Calculated Fermi velocity and density of states near the Fermi level for crystals of space group R-3m that contain nickel

For 7 crystals of space group R-3m that contain nickel, the Fermi velocity and density of states near the Fermi level were calculated with r2SCAN+rVV10 using VASP, and the results are collected below. Before these calculations, all structures had been relaxed with PBEsol. Unlike the other columns, the mean atomic mass is not computed but simply read off from the formula.

```
crystal  mean atomic mass (u)  mean Fermi velocity (×10⁵ m/s)  DOS within 0.2 eV of the Fermi level (states/eV per atom)
Al3Ni                      35                             7.0                                                        0.3
CoNi2Pt                    93                             3.5                                                        1.1
Al2NiAg                    55                             7.7                                                        0.3
FeNi2Pt                    92                             3.5                                                        1.0
FeNi2Au                    93                             3.9                                                        0.9
CoNi                       59                             3.7                                                        1.0
Ni2PdPt                   105                             4.9                                                        0.6
```

The 3 crystals that contain platinum have a mean Fermi velocity of 4.0 ×10⁵ m/s, the others one of 5.6 ×10⁵ m/s. A higher Fermi velocity tends to come with a lower density of states near the Fermi level in this table.